The table lists the density of states near the Fermi level and mean nearest-neighbour distance of 8 crystals of space group P3m1 that contain molybdenum, all calculated with PBE in CP2K.

```json
[
  {"crystal": "TaNbMo2C2", "DOS within 0.2 eV of the Fermi level (states/eV per atom)": 0.4, "mean nearest-neighbour distance (Å)": 2.1496},
  {"crystal": "Ti2NbMoN4", "DOS within 0.2 eV of the Fermi level (states/eV per atom)": 0.6, "mean nearest-neighbour distance (Å)": 2.1521},
  {"crystal": "TaW2MoN4", "DOS within 0.2 eV of the Fermi level (states/eV per atom)": 0.3, "mean nearest-neighbour distance (Å)": 2.1712},
  {"crystal": "HfMoC", "DOS within 0.2 eV of the Fermi level (states/eV per atom)": 0.6, "mean nearest-neighbour distance (Å)": 2.1910},
  {"crystal": "Nb2MoCN2", "DOS within 0.2 eV of the Fermi level (states/eV per atom)": 0.2, "mean nearest-neighbour distance (Å)": 2.2059},
  {"crystal": "W4MoAs4C", "DOS within 0.2 eV of the Fermi level (states/eV per atom)": 0.5, "mean nearest-neighbour distance (Å)": 2.4761},
  {"crystal": "NbMoSi", "DOS within 0.2 eV of the Fermi level (states/eV per atom)": 0.7, "mean nearest-neighbour distance (Å)": 2.5319},
  {"crystal": "Al3CuIrMo3", "DOS within 0.2 eV of the Fermi level (states/eV per atom)": 0.5, "mean nearest-neighbour distance (Å)": 2.5922}
]
```

In these data, the density of states near the Fermi level does not follow the mean nearest-neighbour distance in any clear way. Al3CuIrMo3 reaches the largest mean nearest-neighbour distance in the table (2.5922 Å), while TaNbMo2C2 has the smallest (2.1496 Å). A similar mean nearest-neighbour distance does not guarantee a similar density of states near the Fermi level. HfMoC and Nb2MoCN2 have mean nearest-neighbour distances of 2.1910 Å and 2.2059 Å but densities of states near the Fermi level of 0.6 states/eV per atom and 0.2 states/eV per atom.